For 10 point defects in crystals that contain ruthenium, the distance to the site's neighbours and density of states near the Fermi level were calculated with r2SCAN using the unnamed plane-wave code, and the results are given below.

| crystal | crystal structure | defect | mean distance to neighbours (Å) | DOS within 0.4 eV of the Fermi level (states/eV per atom) |
|---|---|---|---|---|
| ScRu | CsCl type | 25% Zr | 2.778 | 0.615 |
| Ru | hcp | Lu-doped, cell of 36 atoms | 2.763 | 0.828 |
| NbAlRu2 | Heusler | Cd-doped, cell of 32 atoms | 2.739 | 0.237 |
| PtRu2 | Immm | Ni-doped, cell of 27 atoms | 2.710 | 0.908 |
| TiAlRu2 | P4/mmm | 25% Ag | 2.698 | 0.342 |
| AlRu | CsCl type | Mg-doped, cell of 32 atoms | 2.631 | 0.777 |
| CaRuO3 | Pnma | S-doped, cell of 40 atoms | 2.202 | 0.312 |
| Ru2B3 | P6_3/mmc | Fe-doped, cell of 40 atoms | 2.117 | 0.213 |
| BaRu2O6 | P-31m | Co-doped, cell of 27 atoms | 1.855 | 0.176 |
| LuRuB4 | Pbam | 3.12% C | 1.739 | 0.194 |

The density of states near the Fermi level and the distance to the site's neighbours tend to rise together: a higher density of states near the Fermi level usually goes with a larger distance to the site's neighbours. Ni-doped PtRu2 and ScRu with 25% Zr break the pattern. The density of states near the Fermi level is 0.908 states/eV per atom for Ni-doped PtRu2 and 0.615 states/eV per atom for ScRu with 25% Zr, yet the distance to the site's neighbours of Ni-doped PtRu2, 2.710 Å, is smaller than the 2.778 Å of ScRu with 25% Zr. On average, the distance to the site's neighbours is 2.689 Å for the 3 crystals that contain aluminium and 2.309 Å for the rest.